Surface energy and work function of films with (100) faces

Below are 8 films with (100) faces. For each, the surface energy and work function are given. The values come from PBE calculations in VASP 6.6.1.

| crystal | crystal structure | film | surface energy (J/m²) | work function (eV) |
|---|---|---|---|---|
| Hf5C2N3(100) | R-3m | 8.3 Å | 3.5 | 4.800 |
| Ti2N(100) | rutile | 9.9 Å | 2.8 | 3.293 |
| CoIrSiGe(100) | P2_1 | 9.3 Å | 1.5 | 4.563 |
| Hf4CdPt(100) | C2/m | 17.3 Å | 2.5 | 4.164 |
| NbMoAs4(100) | C2/m | 12.6 Å | 0.2 | 4.700 |
| Nb2W2Mo(100) | C2/m | 19.7 Å | 3.3 | 4.191 |
| Cu2AgAuSn2(100) | I4mm | 6.3 Å | 0.7 | 4.345 |
| ZrHfN(100) | Pmn2_1 | 6.6 Å | 2.2 | 3.145 |

The highest surface energy belongs to Hf5C2N3(100), at 3.5 J/m². The lowest surface energy belongs to NbMoAs4(100), at 0.2 J/m². The work function does not predict the surface energy here. No clear tendency is visible. The mean surface energy is 2.8 J/m² for the 3 crystals that contain nitrogen, and 1.6 J/m² for the rest.